**Crystals of space group P3m1 that contain nitrogen, computed elastic constant C12, elastic constant C13, Poisson's ratio and lattice parameter a**

This table holds elastic constant C12, elastic constant C13, Poisson's ratio and lattice parameter a for 14 crystals of space group P3m1 that contain nitrogen, all calculated in UPET 0.3.1 at the PET-MAD-S 1.6 level. Whether all of these crystals can be made is not settled by calculations of this kind. Some are known only on paper.

\begin{tabular}{lrrrr}
\hline
crystal & C12 (GPa) & C13 (GPa) & Poisson's ratio & a (Å) \\
\hline
HfTiTaN3 & 129.6 & 194.20 & 0.28 & 3.12 \\
AlGa2As2N & 68.7 & 49.46 & 0.29 & 3.71 \\
Sc2AlGa3N6 & 148.5 & 97.37 & 0.26 & 3.04 \\
YScAlN3 & 123.8 & 78.94 & 0.24 & 3.19 \\
YAlN2 & 90.0 & 115.11 & 0.36 & 3.48 \\
TiNb2MoN4 & 129.3 & 137.99 & 0.21 & 2.91 \\
Hf3Mo3C2N4 & 122.7 & 193.08 & 0.25 & 3.04 \\
MgSnN2 & 91.8 & 70.77 & 0.28 & 3.42 \\
Y5GaN6 & 132.0 & 68.95 & 0.32 & 3.97 \\
Nb2VCN2 & 133.8 & 99.06 & 0.21 & 2.92 \\
Al3Ga3AsN5 & 109.2 & 91.49 & 0.28 & 3.23 \\
AlWCN & 160.2 & 124.88 & 0.33 & 3.08 \\
Hf2VCN2 & 142.6 & 130.54 & 0.23 & 3.17 \\
AlGa5As2N4 & 80.0 & 79.44 & 0.29 & 3.40 \\
\hline
\end{tabular}

In most pairs of crystals, the one with the higher elastic constant C13 has the smaller lattice parameter a. HfTiTaN3 and Nb2VCN2 break the pattern. Elastic constant C13: 194.20 GPa for HfTiTaN3, 99.06 GPa for Nb2VCN2. Lattice parameter a: 3.12 Å for HfTiTaN3, 2.92 Å for Nb2VCN2, so the lattice parameter a of HfTiTaN3 is larger. Of all entries, Y5GaN6 shows the largest lattice parameter a (3.97 Å) and TiNb2MoN4 the smallest (2.91 Å). For the 3 crystals that contain yttrium, the mean lattice parameter a comes to 3.55 Å. The other crystals give 3.19 Å.